# A table of mean nearest-neighbour distance, shear modulus and elastic constant C44 for crystals of space group P-6m2

The table below collects the mean nearest-neighbour distance, shear modulus and elastic constant C44 for 17 crystals of space group P-6m2, computed with MACE-MPA-0 in MACE 0.3.16.

\begin{tabular}{lrrr}
\hline
crystal & mean nearest-neighbour distance (Å) & shear modulus (GPa) & C44 (GPa) \\
\hline
HfTaNi6 & 2.53 & 88 & 78 \\
Zr2HfNbN4 & 2.25 & 160 & 140 \\
HfCo6Si3Ge3 & 2.40 & 103 & 90 \\
La2CuAgSi2 & 2.74 & 32 & 28 \\
RbPb2AsBr2 & 3.24 & 11 & 13 \\
Sc2AlGaO6 & 1.96 & 89 & 117 \\
CaPbO2 & 2.49 & 30 & 19 \\
Y4P2Se3 & 2.83 & 16 & 10 \\
Cu3Au3Sn2 & 2.78 & 10 & 28 \\
Ge3C & 2.13 & 30 & 26 \\
Al2CuAgO4 & 1.94 & 72 & 35 \\
Ga2Cu3Ag3 & 2.72 & 28 & 28 \\
Gd2Se2S & 2.80 & 24 & 16 \\
Al5Ni4Cu & 2.48 & 63 & 79 \\
TiNbAlC & 2.32 & 92 & 96 \\
AlGaW4C2 & 2.27 & 93 & 119 \\
TaW4C5 & 2.20 & 216 & 181 \\
\hline
\end{tabular}

If we look down the elastic constant C44 column, TaW4C5 has the highest elastic constant C44, 181 GPa, while Y4P2Se3 has the lowest elastic constant C44, 10 GPa. As a rough rule in this table, a higher shear modulus goes along with a higher elastic constant C44, with some exceptions. Take CaPbO2 and Cu3Au3Sn2, though. The shear modulus of CaPbO2 is higher, 30 GPa to 10 GPa, but its elastic constant C44, at 19 GPa, is lower than the 28 GPa of Cu3Au3Sn2. Look also at HfCo6Si3Ge3 and Sc2AlGaO6. With 103 GPa against 89 GPa, HfCo6Si3Ge3 has the higher shear modulus, but its elastic constant C44 of 90 GPa is lower than the 117 GPa of Sc2AlGaO6, so this pair breaks the tendency as well. The 4 crystals that contain carbon have a mean elastic constant C44 of 106 GPa, and the rest a mean of 52 GPa.